Calculated band gap, shear modulus and transverse speed of sound for crystals of space group Pa-3

The following 10 crystals of space group Pa-3 were calculated with PBEsol. The program was Quantum ESPRESSO 7.5. The table shows their band gap, shear modulus and transverse speed of sound.

| crystal | band gap (eV) | shear modulus (GPa) | transverse speed of sound (km/s) |
|---|---|---|---|
| RuSe2 | 0.158 | 103.44 | 3.526 |
| AuSb2 | 0.000 | 28.46 | 1.701 |
| CuS2 | 0.000 | 41.12 | 2.998 |
| RuS2 | 0.489 | 133.10 | 4.588 |
| PtSb2 | 0.000 | 62.07 | 2.395 |
| OsSe2 | 0.000 | 115.67 | 3.233 |
| GeO2 | 1.144 | 153.37 | 4.807 |
| PtAs2 | 0.220 | 92.05 | 2.936 |
| FeS2 | 0.252 | 153.11 | 5.384 |
| PdAs2 | 0.000 | 54.83 | 2.636 |

The crystals GeO2 and FeS2 have almost equal shear modulus (153.37 GPa and 153.11 GPa). Yet their band gap is clearly different (1.144 eV and 0.252 eV). On the whole, the band gap is larger where the shear modulus is higher. This is a tendency, not a law. OsSe2 is an exception. Its shear modulus is higher than that of PtAs2 (115.67 GPa against 92.05 GPa). Yet its band gap, 0.000 eV, is smaller than that of PtAs2, 0.220 eV.